Crystals that contain calcium: band gaps

Below you'll find band gaps for 10 crystals that contain calcium. These are calculated values. I used GPAW with SCAN. The structures were relaxed first, with PBEsol. These calculations used them as they were. The mean atomic mass only depends on the formula. It isn't one of the calculated values.

| crystal | structure | band gap (eV) | mean atomic mass (u) |
|---|---|---|---|
| CaCu2Ge2 | I4/mmm | 0.0 | 62.49 |
| CaCd2As2 | P-3m1 | 0.7 | 82.95 |
| CaMg2Sb2 | P-3m1 | 1.1 | 66.44 |
| CaCd2P2 | P-3m1 | 1.4 | 65.37 |
| SrCaSn2O6 | Amm2 | 2.2 | 46.11 |
| Na2CaOF2 | P4/mmm | 2.5 | 23.34 |
| SrCaTi2O6 | Amm2 | 2.6 | 31.94 |
| SrCaZr2O6 | Amm2 | 4.2 | 40.61 |
| SrCaC2O6 | R-3 | 5.7 | 24.77 |
| CaCO3 | R-3c | 5.8 | 20.02 |

Of all these crystals, CaCO3 has the largest band gap and CaCu2Ge2 the smallest. The values are 5.8 eV and 0.0 eV. Crystals with a larger band gap mostly have a lower mean atomic mass. It's a tendency, not a rule. Compare CaMg2Sb2 with CaCu2Ge2. CaMg2Sb2 has a larger band gap (1.1 eV against 0.0 eV). Its mean atomic mass, though, is higher: 66.44 u against 62.49 u. Group the crystals by whether they contain oxygen. The 6 that do have a mean band gap of 3.8 eV. The others come to 0.8 eV.